Computed shear modulus and elastic constant C44 across crystals that contain nickel

This table collects calculated shear modulus and elastic constant C44 for 9 crystals that contain nickel, obtained with MACE-MPA-0 in MACE.

| crystal | structure | shear modulus (GPa) | C44 (GPa) |
|---|---|---|---|
| Al9NiAgIr | P4mm | 21.4 | 12.97 |
| BaGaNi2Si | I4mm | 16.4 | 15.97 |
| Fe2NiCu | P3m1 | 47.5 | 38.35 |
| NiSi | CsCl type | 16.2 | 39.50 |
| CoNiRuSi6 | I4mm | 38.6 | 70.69 |
| FeNi3Si4 | R3 | 92.5 | 97.56 |
| ZnNiRu2 | P4/mmm | 54.0 | 103.50 |
| TiTaNi4 | F-43m | 92.0 | 109.20 |
| Fe2Co2Ni3Pt | P4mm | 91.0 | 125.50 |

The shear modulus ranges from 16.2 GPa for NiSi to 92.5 GPa for FeNi3Si4. In this table, shear modulus and elastic constant C44 tend to rise together. Compare Al9NiAgIr and NiSi: the shear modulus is 21.4 GPa for Al9NiAgIr and 16.2 GPa for NiSi, yet the elastic constant C44 of Al9NiAgIr, 12.97 GPa, is lower than that of NiSi, 39.50 GPa. For the 3 crystals that contain iron, the mean shear modulus comes to 77.0 GPa. The remaining crystals average 39.8 GPa.